Volume per atom, formation energy and density of crystals of space group P3m1 that contain carbon

The table below collects the volume per atom, formation energy and density for 17 crystals of space group P3m1 that contain carbon, computed with PBEsol in GPAW 26.7.0. Mean atomic mass is different: there is no calculation behind it, just the chemical formula.

```
crystal      mean atomic mass (u)  volume per atom (Å³)  formation energy (eV/atom)  density (g/cm³)
Si4Sn5C7                    49.37                 14.59                      0.8419              5.6
HfSi5SnC5                   41.47                 12.95                      0.1318              5.3
SiGe2C                      46.34                 16.28                      0.4489              4.7
TiWC2                       63.93                 11.96                      0.1048              8.9
TaNbC                       95.29                 13.70                     −0.6135             11.5
Ti3Mo3Si2C4                 44.64                 11.68                     −0.5392              6.3
NbSi7C8                     24.10                 10.83                     −0.1387              3.7
HfNbSi2C4                   46.95                 12.58                      0.0774              6.2
Ge2C                        52.42                 14.88                      0.4517              5.9
Ti2WMoC2                    66.59                 12.31                     −0.5098              9.0
MoSi4C5                     26.83                 10.85                     −0.0020              4.1
Hf2Si3C5                    50.13                 12.51                     −0.0714              6.7
Ge2SnPb5C4                 112.33                 21.20                      1.0178              8.8
TiTa2V5C4                   59.38                 11.71                     −0.5053              8.4
SiPbC2                      64.83                 13.94                      0.8425              7.7
ZrSi2Ge2C                   50.78                 16.30                      0.1195              5.2
Si5C                        25.41                 16.61                      0.2731              2.5
```

Nothing in the table has a density above that of TaNbC, 11.5 g/cm³, or below that of Si5C, 2.5 g/cm³. As a rough rule in this table, a higher density goes along with a higher mean atomic mass, with some exceptions. Not every pair fits. With 6.3 g/cm³, Ti3Mo3Si2C4 has a higher density than ZrSi2Ge2C (5.2 g/cm³), and still its mean atomic mass of 44.64 u is lower than that of ZrSi2Ge2C, 50.78 u. The heavier atoms of ZrSi2Ge2C would push its density up, but they take up more room, 16.30 Å³ per atom against 11.68 Å³ for Ti3Mo3Si2C4. Density is mean atomic mass over volume per atom, so ZrSi2Ge2C ends up less dense. If we take just the 11 crystals that contain silicon, their density averages 5.3 g/cm³, against 8.8 g/cm³ for the other crystals.